Density of states near the Fermi level and work function of films with (100) faces

For 17 films with (100) faces, we calculated the density of states near the Fermi level and work function with PW91, using GPAW, and collect the results here. Before these calculations, the crystal structures were relaxed with PBE.

```
crystal          crystal structure                    film  DOS within 0.2 eV of the Fermi level (states/eV per atom)  work function (eV)
CuAs2(100)                    Pnnm                   9.5 Å                                                      0.371                3.97
HfTiSi2(100)                Pmn2_1                   5.6 Å                                                      0.518                3.97
LaIr2As2(100)               P4/nmm                   8.7 Å                                                      0.525                4.01
HfTiSi2Ge2(100)                 C2                   8.8 Å                                                      0.504                4.11
LiAl3(100)                  I4/mmm                   6.1 Å                                                      0.347                4.11
Al2Cu(100)                       –  9 Å, Al at the surface                                                      0.377                4.11
SiSn(100)                     Pmma         8.6 Å, H-capped                                                      0.044                4.13
InAg(100)                        –  7 Å, In at the surface                                                      0.429                4.21
TiAl2(100)                    Cmmm                  11.8 Å                                                      0.645                4.23
InAg3Sn2(100)                    –  7 Å, Sn at the surface                                                      0.580                4.24
TaWSi2GeSn(100)                  –  8 Å, Sn at the surface                                                      0.575                4.47
CoCuSi2(100)                Pmn2_1                  12.0 Å                                                      0.478                4.53
TaWSi2GeC(100)                   –   8 Å, C at the surface                                                      0.524                4.55
TaNbAsP(100)                  Imm2                  10.1 Å                                                      0.565                4.65
GaIn2Te3(100)                 Immm                   8.7 Å                                                      0.465                4.68
IrSi(100)                     Pnma                  16.7 Å                                                      0.542                4.98
WO2(100)                    rutile                  12.5 Å                                                      0.299                6.00
```

For these crystals, knowing the work function says little about the density of states near the Fermi level. In this set, the density of states near the Fermi level is highest for TiAl2(100) (0.645 states/eV per atom) and lowest for SiSn(100) (0.044 states/eV per atom). For SiSn(100) and InAg(100), the work function barely differs (4.13 eV, 4.21 eV), while the density of states near the Fermi level does (0.044 states/eV per atom, 0.429 states/eV per atom).